# Computed volume per atom and lattice parameter b for crystals of space group P2_1/c

Take 7 crystals of space group P2_1/c. Their volume per atom and lattice parameter b, as listed below, were obtained from AM05 calculations in SIESTA 5.4.2.

```
crystal  volume per atom (Å³)  b (Å)
LiCoF4                  10.98   4.65
WS2                     16.70   5.97
HfO2                    11.38   5.17
ZrO2                    11.71   5.22
TaAsO                   15.21   5.65
TaPO                    13.93   5.62
TaNO                    10.58   5.02
```

WS2 has the largest volume per atom here, 16.70 Å³. TaNO has the smallest, 10.58 Å³. Now compare the lattice parameter b with the volume per atom. Crystals whose lattice parameter b is larger mostly have a larger volume per atom too. This is a tendency, not a strict rule. TaNO and LiCoF4 break the pattern. The lattice parameter b of TaNO is larger: 5.02 Å against 4.65 Å. But its volume per atom is smaller: 10.58 Å³ against 10.98 Å³. Take this series: TaNO 10.58 Å³, TaPO 13.93 Å³, TaAsO 15.21 Å³. One element steps down its group. With each step the volume per atom increases.